For 17 crystals of space group P-6m2, the mean nearest-neighbour distance and formation energy were calculated with LDA in VASP, and the table gathers the results. No calculation is behind the mean atomic mass. The formula of each crystal determines it.

```
crystal     mean nearest-neighbour distance (Å)  mean atomic mass (u)  formation energy (eV/atom)
SnPbAs2                                    2.79                   119                       0.081
Ag3Sn                                      2.85                   111                       0.098
Ta4AlGeC2                                  2.31                   106                      -0.555
ReMoTe2S2                                  2.55                   100                      -0.408
ReSeS                                      2.45                    99                      -0.285
VCo2MoSb4                                  2.54                    94                      -0.055
Ru3Ge2                                     2.43                    90                       0.097
TiW3N4                                     2.13                    82                      -0.996
Cu3Sn                                      2.50                    77                       0.323
LaZn3As2P                                  2.39                    74                      -0.222
TiPdRu2Si2                                 2.48                    69                      -0.295
MgIn2GeO6                                  1.94                    42                      -2.059
TiNbN2                                     2.13                    42                      -1.838
Sc2GaP3                                    2.59                    42                      -0.895
Ti4MoN5                                    2.10                    36                      -1.679
Y2ScAlO6                                   1.99                    35                      -3.812
Al2CO                                      1.98                    20                      -1.399
```

Where the formation energy is higher, the mean nearest-neighbour distance is usually larger too. The rule does not hold for every pair. Ru3Ge2 has a higher formation energy than Sc2GaP3 (0.097 eV/atom against -0.895 eV/atom), yet a smaller mean nearest-neighbour distance (2.43 Å against 2.59 Å).

The same holds for Cu3Sn compared with SnPbAs2. Although Cu3Sn has a higher formation energy (0.323 eV/atom versus 0.081 eV/atom), its mean nearest-neighbour distance of 2.50 Å is smaller than the value of 2.79 Å for SnPbAs2. Of all the crystals listed, Cu3Sn has the highest formation energy (0.323 eV/atom) and Y2ScAlO6 the lowest formation energy (-3.812 eV/atom).